We computed band gap, effective electron mass and mean nearest-neighbour distance with rev-vdW-DF2 in CP2K 2026.2 for 15 crystals that contain oxygen, and the table gives the results.

| crystal | band gap (eV) | electron mass (mₑ) | mean nearest-neighbour distance (Å) |
|---|---|---|---|
| SiO2 (Cc) | 5.43 | 0.53 | 1.6205 |
| HfO2 (P4_2/nmc) | 4.74 | 0.78 | 2.0542 |
| SiO2 (I4/mcm) | 4.72 | 0.46 | 1.6677 |
| Si2GeO6 (C2) | 4.49 | 0.52 | 1.6468 |
| SrWO4 (I4_1/a) | 4.47 | 2.69 | 1.9259 |
| Si2SnO6 (C2) | 3.21 | 0.55 | 1.6713 |
| Lu4Ti3O12 (R-3) | 2.66 | 1.37 | 1.9936 |
| ZrTi3O8 (P-4m2) | 1.98 | 0.65 | 1.9738 |
| TaPb2BiO6 (C2/m) | 1.80 | 0.45 | 2.1424 |
| GeSn3O4 (C2/m) | 1.68 | 0.38 | 2.0977 |
| HfPbSO2 (P4/mmm) | 1.43 | 0.18 | 2.3270 |
| Ca4P2O (I4/mmm) | 1.25 | 0.27 | 2.5257 |
| GeSnO2 (P4/nmm) | 1.08 | 0.31 | 2.1883 |
| SnPbO3 (cubic perovskite) | 0.65 | 0.20 | 2.2435 |
| Cu2O (Pn-3m) | 0.44 | 0.94 | 1.8617 |

If you compare crystals two at a time, the one with the larger mean nearest-neighbour distance mostly has the smaller band gap. Look at TaPb2BiO6 and Cu2O to see that the rule is not strict: TaPb2BiO6 has a larger mean nearest-neighbour distance (2.1424 Å against 1.8617 Å), but a larger band gap (1.80 eV against 0.44 eV). The band gap runs from 0.44 eV for Cu2O up to 5.43 eV for SiO2 (Cc).